### Calculated Debye temperature, elastic constant C33 and mean nearest-neighbour distance of crystals of four elements

PET-OMAD-S calculations in UPET give the Debye temperature, elastic constant C33 and mean nearest-neighbour distance shown below for 10 crystals of four elements. The mean atomic mass is not a calculated result but follows from the formula.

| crystal | elastic Debye temperature (K) | C33 (GPa) | mean nearest-neighbour distance (Å) | mean atomic mass (u) |
|---|---|---|---|---|
| MgHg3Se2S2 (P3m1) | 151.61 | 79 | 2.55 | 106.02 |
| PdPtSnSb (P3m1) | 229.11 | 206 | 2.73 | 135.49 |
| Y3Sc2InSb6 (P3m1) | 231.23 | 86 | 2.98 | 100.17 |
| LiIn2CuS4 (I-4) | 263.61 | 72 | 2.35 | 53.55 |
| AlGa2In3P6 (P31m) | 334.39 | 149 | 2.41 | 58.06 |
| HfTaWC3 (I4mm) | 462.90 | 631 | 2.19 | 96.55 |
| TaVMoP3 (P-6) | 524.50 | 418 | 2.42 | 70.13 |
| CaTiPN (R3m) | 543.51 | 230 | 2.30 | 33.23 |
| ZrHfTiN3 (P3m1) | 588.22 | 382 | 2.19 | 59.93 |
| HfTi2Mo3N6 (P3m1) | 677.08 | 623 | 2.15 | 53.84 |

- The Debye temperature spans from 151.61 K for MgHg3Se2S2 to 677.08 K for HfTi2Mo3N6.
- Broadly, a crystal with a larger mean nearest-neighbour distance has a lower Debye temperature.
- An exception: Y3Sc2InSb6 has the larger mean nearest-neighbour distance (2.98 Å against 2.55 Å for MgHg3Se2S2) but a higher Debye temperature (231.23 K against 151.61 K).

Calculations of this kind do not show whether all of these crystals can be made, and some exist only on paper.